**Computed density, density of states near the Fermi level and band gap across crystals of four elements**

Calculated with r2SCAN in the unnamed code, the density, density of states near the Fermi level and band gap of 7 crystals of four elements are collected in the table below.

```
crystal             density (g/cm³)  DOS within 0.2 eV of the Fermi level (states/eV per atom)  band gap (eV)
Zr3HfCN3 (Pm-3m)               8.63                                                        0.3            0.0
Nb2VCN2 (I4/mmm)               7.36                                                        0.5            0.0
Nb4Si2CN (P-3m1)               6.82                                                        0.4            0.0
HfMoCN (P3m1)                 11.18                                                        0.4            0.0
YNbBe2Si2 (P-3m1)              4.74                                                        0.2            0.0
SrHfTi2O6 (P4/mmm)             6.62                                                        0.5            0.0
AlGaCuSe4 (I-4)                4.82                                                        0.8            0.0
```

Sorting by density of states near the Fermi level does not bring the densities into any recognisable pattern.